## Worked example: minimum direct gap, mean nearest-neighbour distance and formation energy for crystals that contain vanadium

The table lists 7 crystals that contain vanadium together with their minimum direct gap, mean nearest-neighbour distance and formation energy. All values were calculated with PBE in ABINIT 10.8.3.

```
crystal	minimum direct gap (eV)	mean nearest-neighbour distance (Å)	formation energy (eV/atom)
ScVSi2O8 (I-4m2)	1.1	1.7008	-2.56
YVSi2O8 (I-4m2)	0.8	1.7240	-2.54
VAlO4 (Cmmm)	0.3	1.8780	-2.49
VGaSi2O8 (I-4m2)	1.4	1.6853	-2.14
VInSi2O8 (I-4m2)	1.1	1.7107	-2.09
VGaO4 (Cmmm)	0.5	1.8921	-1.98
VInO4 (Cmmm)	0.6	1.9219	-1.82
```

A tendency appears when we sort by the mean nearest-neighbour distance. As the mean nearest-neighbour distance becomes larger, the minimum direct gap mostly becomes smaller. VInO4 and VAlO4 run against this tendency. Although VInO4 has the larger mean nearest-neighbour distance (1.9219 Å, compared with 1.8780 Å for VAlO4), its minimum direct gap of 0.6 eV is larger than the 0.3 eV of VAlO4. Look at VAlO4 1.8780 Å, VGaO4 1.8921 Å, VInO4 1.9219 Å. The crystals differ only in one element, which descends its group. The mean nearest-neighbour distance increases throughout. The largest mean nearest-neighbour distance in the table belongs to VInO4, at 1.9219 Å. The smallest belongs to VGaSi2O8, at 1.6853 Å.